## Mean nearest-neighbour distance, density and Fermi velocity in crystals of space group P-6m2

For 11 crystals of space group P-6m2, the mean nearest-neighbour distance, density and Fermi velocity given below were calculated with PBEsol, using GPAW. Values of the mean atomic mass were not calculated but follow from the composition stated in the formula.

| crystal | mean nearest-neighbour distance (Å) | density (g/cm³) | mean atomic mass (u) | mean Fermi velocity (×10⁵ m/s) |
|---|---|---|---|---|
| Fe2CoPd | 2.5040 | 9.409 | 69.3 | 2.38 |
| Ti2SiPb | 2.6170 | 7.161 | 82.8 | 2.68 |
| Mn2SbAs | 2.5409 | 7.542 | 76.6 | 3.15 |
| Co3Ru | 2.4564 | 10.245 | 69.5 | 3.35 |
| AlInP2 | 2.4573 | 3.831 | 50.9 | 3.71 |
| ZrMoC2 | 2.2023 | 7.868 | 52.8 | 4.33 |
| TiAlW | 2.6194 | 9.202 | 86.2 | 5.02 |
| Au3Pd | 2.8336 | 17.393 | 174.3 | 8.01 |
| Ag2AuSn | 2.7749 | 10.461 | 132.9 | 9.59 |
| Cu2AuSn | 2.5257 | 10.639 | 110.7 | 9.64 |
| Cu3Ge | 2.5465 | 8.498 | 65.8 | 9.94 |

Crystals with a higher density generally have a higher mean atomic mass as well. Contrary to this tendency, the mean atomic mass of Fe2CoPd (69.3 u) is lower than that of Ti2SiPb (82.8 u), even though the density of Fe2CoPd (9.409 g/cm³) is higher than that of Ti2SiPb (7.161 g/cm³).

Fe2CoPd has the lighter atoms, yet Ti2SiPb is less dense. The reason is the larger volume per atom of Ti2SiPb, 19.2 Å³ as against 12.2 Å³. The mean density is 12.831 g/cm³ for the 3 crystals that contain gold and 7.970 g/cm³ for the rest.